Exercise: densities of states near the Fermi level of crystals of two elements

Below are 8 crystals of two elements. Their densities of states near the Fermi level were computed at the r2SCAN+D3(BJ)-ATM level with the unnamed code. The crystal structures were relaxed beforehand with PBEsol. The mean atomic masses require no calculation. They are taken from the formulas.

```
crystal,structure,DOS within 0.2 eV of the Fermi level (states/eV per atom),mean atomic mass (u)
Hf2Ge,I4/mcm,0.348,143
W2N,I4_1/amd,0.533,127
La3Sc,Imm2,1.567,115
Zr2Cu,C2/m,0.921,82
Nb2N,P-31m,0.365,67
Ti2N,I4_1/amd,0.406,37
CuF2,P4_2/mnm,0.427,34
Al2N,I4_1/amd,0.370,23
```

The density of states near the Fermi level ranges from 0.348 states/eV per atom for Hf2Ge to 1.567 states/eV per atom for La3Sc. So La3Sc has the highest value, and Hf2Ge has the lowest. Sorting by the density of states near the Fermi level does not put the mean atomic mass in any clear order. The two quantities appear unrelated here. Some crystals here contain nitrogen, namely 4 of them. Their density of states near the Fermi level averages 0.418 states/eV per atom. The rest average 0.816 states/eV per atom.